### The elastic constant C11 and volume per atom of crystals of two elements

None of the numbers below were measured. The elastic constant C11 and volume per atom of these 6 crystals of two elements were calculated with PBEsol+SOC in the unnamed code.

| crystal | structure | C11 (GPa) | volume per atom (Å³) |
|---|---|---|---|
| Mg3Bi2 | P-3m1 | 55.3 | 27.7 |
| Mg3Sb2 | P-3m1 | 73.2 | 25.8 |
| In2O | Pn-3m | 76.1 | 21.1 |
| Ag2O | Pn-3m | 89.4 | 17.4 |
| Mg3As2 | P-3m1 | 100.9 | 21.0 |
| Cu2O | Pn-3m | 142.1 | 12.5 |

- Here volume per atom and elastic constant C11 pull in opposite directions. Where the volume per atom is larger, the elastic constant C11 is usually lower.
- The trend does not hold for Mg3As2 and Ag2O. With 21.0 Å³ against 17.4 Å³, Mg3As2 is the one whose volume per atom is larger, but its elastic constant C11 is higher (100.9 GPa against 89.4 GPa).
- The series Mg3As2 100.9 GPa, Mg3Sb2 73.2 GPa, Mg3Bi2 55.3 GPa changes just one element, moving down a group, and the elastic constant C11 decreases at every step.
- Of all the crystals here, Cu2O has the highest elastic constant C11 (142.1 GPa) and Mg3Bi2 the lowest (55.3 GPa).
- Among the 3 crystals that contain oxygen, the mean elastic constant C11 is 102.5 GPa. The remaining crystals average 76.5 GPa.